The table lists the mean nearest-neighbour distances of 14 crystals that contain selenium, calculated with PBE in GPAW. Unlike the other columns, the mean atomic mass comes from the formula alone.

| crystal | mean nearest-neighbour distance (Å) | mean atomic mass (u) |
|---|---|---|
| CoH2SeO5 (C2/c) | 1.4956 | 24.44 |
| KTiSeO (Pmm2) | 2.2731 | 45.48 |
| Zn4Se3S (Pm-3m) | 2.6505 | 66.31 |
| Cu2Se (antifluorite) | 2.5331 | 68.69 |
| Na3Ag5Se4 (P-43m) | 2.8202 | 77.02 |
| TiNb3Se8 (C2/m) | 2.5517 | 79.86 |
| Cd6Te2SeS3 (P31m) | 2.6239 | 92.07 |
| Zn3CdHg2Se6 (Cm) | 2.5366 | 98.63 |
| BaAg2Se2 (I4/mmm) | 2.9282 | 102.20 |
| Cd3TeSe2 (P-3m1) | 2.8998 | 103.80 |
| Cd8Te3Se5 (Cm) | 2.7135 | 104.81 |
| Cd5Te2Se3 (Imm2) | 2.7111 | 105.42 |
| Pb5Se4S (Immm) | 3.0636 | 138.39 |
| PbSe (wurtzite) | 3.0024 | 143.09 |

The mean nearest-neighbour distance ranges from 1.4956 Å for CoH2SeO5 to 3.0636 Å for Pb5Se4S. In most cases, the crystals with the higher mean atomic mass also have the larger mean nearest-neighbour distance. Zn3CdHg2Se6 and Zn4Se3S run against this: Zn3CdHg2Se6 has the higher mean atomic mass (98.63 u against 66.31 u), yet its mean nearest-neighbour distance is smaller (2.5366 Å against 2.6505 Å).